## Table of bulk modulus, mean nearest-neighbour distance and Young's modulus for crystals that contain calcium

The following table holds the bulk modulus, mean nearest-neighbour distance and Young's modulus of 10 crystals that contain calcium. Each value was obtained from a MACE-MPA-0+D3(BJ) calculation in MACE 0.3.16.

| crystal | bulk modulus (GPa) | mean nearest-neighbour distance (Å) | Young's modulus (GPa) |
|---|---|---|---|
| Ca2ZrPbO6 (P4/mmm) | 145.6 | 2.25 | 171.0 |
| CaSn3S4 (Pm-3m) | 61.5 | 2.88 | 57.5 |
| CaTiO3 (cubic perovskite) | 186.6 | 2.09 | 263.8 |
| Ca2TiSnO6 (P4/mmm) | 177.6 | 2.12 | 246.1 |
| SrCa3O4 (C2/m) | 108.6 | 2.39 | 183.1 |
| Ca2TiPtO6 (C2/m) | 170.8 | 2.06 | 214.2 |
| CaPbO3 (R-3) | 114.0 | 2.18 | 121.5 |
| CaMg2Hg3O6 (C2/m) | 88.4 | 2.05 | 73.2 |
| CaMg7Si4 (P-43m) | 56.3 | 2.73 | 83.3 |
| SrCaPCl (P4/mmm) | 46.9 | 2.87 | 74.7 |

On the whole, the crystals with the higher bulk modulus are also those with the higher Young's modulus. The tendency does not hold for CaSn3S4 and SrCaPCl. Although the bulk modulus is higher for CaSn3S4, at 61.5 GPa compared with 46.9 GPa, its Young's modulus of 57.5 GPa is lower than the 74.7 GPa of SrCaPCl.

Of all crystals in the table, CaTiO3 has the highest Young's modulus, at 263.8 GPa. The lowest Young's modulus belongs to CaSn3S4, at 57.5 GPa. For the 3 crystals that contain titanium, the mean Young's modulus is 241.4 GPa. It is 109.2 GPa for all other crystals.